Band gap on the k-point mesh, volume per atom and formation energy for a set of crystals of space group Pmmn

Below you will find 16 crystals of space group Pmmn, together with their band gap on the k-point mesh, volume per atom and formation energy. These numbers were calculated using VASP and PBE+U. Gaps under 0.1 eV are given as zero. The mean atomic mass is fixed by the formula alone, so it does not depend on the calculations.

| crystal | gap on the k-point mesh (eV) | mean atomic mass (u) | volume per atom (Å³) | formation energy (eV/atom) |
|---|---|---|---|---|
| NaV2O4 | 0.88 | 27 | 12.7 | -2.42 |
| CsRbCr2F8 | 3.32 | 40 | 16.5 | -3.10 |
| Na2CrSiO5 | 1.27 | 23 | 12.1 | -2.44 |
| SrNi2O3 | 1.79 | 42 | 14.1 | -1.64 |
| K2CrSiO5 | 1.19 | 26 | 14.2 | -2.36 |
| MnAu2O3 | 0.00 | 83 | 13.7 | -0.77 |
| K3Cr2Co2O8 | 0.00 | 31 | 12.5 | -1.82 |
| CaVNiO4 | 1.73 | 31 | 12.2 | -2.41 |
| LiNb2VO8 | 2.20 | 31 | 13.4 | -2.74 |
| LiNbV2O8 | 1.41 | 27 | 12.6 | -2.53 |
| BaCrNiO4 | 0.00 | 45 | 13.8 | -2.13 |
| CaTi2Cr2O9 | 0.76 | 27 | 12.8 | -2.82 |
| EuIn6Ni3 | 0.00 | 102 | 20.6 | -0.26 |
| SrMn4O9 | 0.00 | 32 | 11.7 | -1.98 |
| Na2LiCr4O8 | 0.00 | 26 | 11.1 | -2.23 |
| MnCu2O3 | 0.00 | 38 | 11.2 | -1.25 |

In most cases, a crystal whose band gap on the k-point mesh is larger has a lower formation energy. Not every pair follows this. The formation energy of SrNi2O3 (-1.64 eV/atom) is higher than that of CaTi2Cr2O9 (-2.82 eV/atom), even though SrNi2O3 has a larger band gap on the k-point mesh, 1.79 eV against 0.76 eV. The mean band gap on the k-point mesh is 0.00 eV for the 3 crystals that contain manganese, and 1.12 eV for those that do not.